The table lists the distance to the site's neighbours and change in volume per atom of 9 point defects in crystals that contain silicon, calculated with SevenNet-0 in SevenNet 0.13.0.

```
crystal   crystal structure                                             defect  mean distance to neighbours (Å)  change in volume (%)
CoSi                  P2_13                                           12.5% Al                             2.57                   1.3
Si                  diamond                                           1.85% Al                             2.45                   0.5
SiO2                 P3_121                                            5.56% N                             1.69                   0.9
Si6Ge5Sn                 Cm                          O-doped, cell of 24 atoms                             2.40                  -1.0
BaAlSiH                P3m1  11.1% P, +0.5% biaxial strain in the (0001) plane                             2.50                  -0.8
TaSi2C3                P3m1                         Cr-doped, cell of 48 atoms                             1.93                  -1.8
Si5GeN8                R-3m                                            6.25% C                             1.89                   1.5
Si3GeO8                C2/m                                            4.17% N                             1.86                   0.5
ZnSiN2                I-42d                         Mg-doped, cell of 40 atoms                             2.07                   0.2
```

No clear link between distance to the site's neighbours and change in volume per atom appears in these values. Of all entries, Si5GeN8 with 6.25% C has the largest change in volume per atom, at 1.5 %, while Cr-doped TaSi2C3 has the smallest, at -1.8 %.